Table of maximum atomic spin moments for crystals that contain fluorine

This table holds the maximum atomic spin moments of 6 crystals that contain fluorine. The numbers come from PBEsol+U calculations run in FLEUR MaX-R8.1. Structure relaxation was a separate step. It used another method, PBE. The mean atomic mass is taken from the formula. It is not a result of the calculations.

```
crystal          structure  max. spin moment of an atom (μB)  mean atomic mass (u)
KMnF3     cubic perovskite                             4.526                 30.21
RbKMn2F6             Fm-3m                             4.528                 34.84
KNiF3     cubic perovskite                             1.784                 30.96
RbNiF3    cubic perovskite                             1.792                 40.23
CoNiF4                Cmmm                             2.741                 32.27
RbMnF3    cubic perovskite                             4.530                 39.48
```

KNiF3 has the smallest maximum atomic spin moment of all entries. RbMnF3 has the largest maximum atomic spin moment. Maximum atomic spin moment and mean atomic mass seem unrelated in this set of crystals. Neither follows the other in a clear way. Of the crystals listed, 3 contain nickel. Their maximum atomic spin moment averages 2.106 μB, against 4.528 μB for the others.